# Table: mean nearest-neighbour distance and band gap for crystals of space group P-4m2

Here I collect 9 crystals of space group P-4m2 together with their mean nearest-neighbour distance and band gap. All values come from my own r2SCAN calculations in VASP.

| crystal | mean nearest-neighbour distance (Å) | band gap (eV) |
|---|---|---|
| GePb3 | 2.841 | 0.00 |
| Cd4TeS3 | 2.594 | 0.97 |
| Li3MgGa4 | 2.745 | 0.00 |
| AlCo2SiGe2 | 2.385 | 0.00 |
| In3AuP2Te2 | 2.635 | 0.00 |
| HfTiO4 | 1.976 | 2.82 |
| Ba3SrCa2Mo2O12 | 2.158 | 2.48 |
| HfTiS4 | 2.460 | 0.52 |
| HfTiSe4 | 2.603 | 0.25 |

If I compare two crystals from the table, the one with the larger mean nearest-neighbour distance more often than not has the smaller band gap. I would point to HfTiSe4 and AlCo2SiGe2 as a case that goes against this. Although HfTiSe4 has the larger mean nearest-neighbour distance (2.603 Å, compared with 2.385 Å), its band gap (0.25 eV) is larger than that of AlCo2SiGe2 (0.00 eV).